**Calculated distance to the site's neighbours and maximum gap near the Fermi level of point defects in crystals that contain sulfur**

We begin with a table of 18 point defects in crystals that contain sulfur and their distance to the site's neighbours and maximum gap near the Fermi level. The values come from calculations with r2SCAN, carried out in the unnamed code.

| crystal | crystal structure | defect | mean distance to neighbours (Å) | max. gap near the Fermi level (eV) |
|---|---|---|---|---|
| In4SeS3 | Pm | N-doped, cell of 32 atoms | 2.120 | 1.529 |
| Li3NbS4 | P-43m | Ag-doped, cell of 32 atoms | 2.581 | 2.788 |
| Sn4Se7S | – | Cl-doped, sheet, cell of 36 atoms | 2.822 | 1.099 |
| Zn7CdS8 | P3m1 | 4.17% P | 2.313 | 2.085 |
| InS | – | Ga-doped, sheet, cell of 36 atoms | 2.425 | 2.100 |
| Zn2SeS | R3m | Mg-doped, cell of 28 atoms | 2.483 | 2.151 |
| In2SeS | – | Sb-doped, sheet, cell of 36 atoms | 2.843 | 1.725 |
| Ga6Se5S | – | As-doped, sheet, cell of 36 atoms | 2.396 | 1.651 |
| Zr3Hf2S10 | – | P-doped, sheet, cell of 30 atoms | 2.578 | 1.226 |
| PbS | rock salt | Ni-doped, cell of 32 atoms | 2.928 | 0.432 |
| CdS | rock salt | Gd-doped, cell of 32 atoms | 2.765 | 0.738 |
| BaLaAlS4 | P2_1/m | Gd-doped, cell of 28 atoms | 2.847 | 2.191 |
| Cu2S | P4_32_12 | 6.25% P | 2.269 | 0.786 |
| ZnS | zinc blende | Mg-doped, cell of 32 atoms | 2.421 | 2.767 |
| CaCu2S2 | P-3m1 | O-doped, cell of 45 atoms | 2.446 | 1.562 |
| AlGaCu2S4 | I-42m | 25% Zn | 2.339 | 0.853 |
| Sc2S3 | Fddd | Bi-doped, cell of 40 atoms | 2.973 | 0.326 |
| Y2CdS4 | spinel | In-doped, cell of 28 atoms | 2.583 | 1.246 |

If we compare the maximum gap near the Fermi level with the distance to the site's neighbours, no clear pattern appears in this set of crystals. The distance to the site's neighbours of Bi-doped Sc2S3, 2.973 Å, is the largest in the table, while that of N-doped In4SeS3, 2.120 Å, is the smallest. Among the crystals, 3 contain copper. Their mean distance to the site's neighbours is 2.351 Å, against 2.605 Å for the other crystals.